Crystals that contain lanthanum: calculated density, minimum direct gap and mean nearest-neighbour distance

I ran LDA calculations in Quantum ESPRESSO for 9 crystals that contain lanthanum, and the table below gives the density, minimum direct gap and mean nearest-neighbour distance that came out of them.

| crystal | density (g/cm³) | minimum direct gap (eV) | mean nearest-neighbour distance (Å) |
|---|---|---|---|
| CsLaS2 (R-3m) | 4.6 | 2.34 | 3.0117 |
| LaSiO (R-3m) | 5.2 | 0.80 | 2.3808 |
| La5ScO9 (P3m1) | 6.6 | 3.21 | 2.3170 |
| La5AlO9 (P3m1) | 6.6 | 2.91 | 2.2843 |
| KLaZr2O6 (I-42m) | 5.7 | 3.82 | 2.1734 |
| La2Zr3Ag2O10 (I4/mmm) | 6.6 | 1.86 | 2.0779 |
| Sr2LaNbO6 (Amm2) | 5.0 | 1.84 | 2.0696 |
| LaNbPb2O6 (Pmm2) | 7.5 | 1.92 | 2.0665 |
| La2GaInO6 (R-3) | 7.5 | 3.62 | 2.0565 |

The density tends to move opposite to the mean nearest-neighbour distance, in the sense that crystals whose mean nearest-neighbour distance is larger mostly have a lower density. La5ScO9 and Sr2LaNbO6 go against the trend. With a mean nearest-neighbour distance of 2.3170 Å, La5ScO9 lies above Sr2LaNbO6 at 2.0696 Å, while its density is higher, at 6.6 g/cm³ against 5.0 g/cm³. No crystal in the table has a mean nearest-neighbour distance above that of CsLaS2, which is 3.0117 Å, or below that of La2GaInO6, which is 2.0565 Å.

Keep in mind that LDA tends to give slightly smaller volumes than measured, so the densities are slightly too high. It is worth remembering that some of these crystals exist only on paper, and calculations of this kind don't show whether all of them can be made.